**Crystals that contain germanium and their shear modulus and bulk modulus**

The table contains 7 crystals that contain germanium. For each crystal it shows the shear modulus and bulk modulus, calculated with PET-OMat-S in UPET.

| crystal | shear modulus (GPa) | bulk modulus (GPa) |
|---|---|---|
| Ge7SnPb6 (C2) | 21.86 | 36.53 |
| CaGe2 (CdI2 type) | 31.80 | 50.60 |
| Si4Ge6SnPb (C2) | 35.58 | 56.99 |
| CoNiSiGe (P4mm) | 43.74 | 164.42 |
| MnFeNi2Ge2 (P-3m1) | 53.81 | 124.90 |
| Ni2PdPtSi3Ge (Pm) | 62.90 | 151.65 |
| ZrCo6NiGe5 (P-6m2) | 81.32 | 170.89 |

As a rule of thumb for this table, the higher the bulk modulus, the higher the shear modulus. Not every pair of crystals follows it. The tendency does not hold for CoNiSiGe and MnFeNi2Ge2. For CoNiSiGe, the bulk modulus is 164.42 GPa and the shear modulus is 43.74 GPa. For MnFeNi2Ge2, they are 124.90 GPa and 53.81 GPa. So CoNiSiGe has the higher bulk modulus but the lower shear modulus.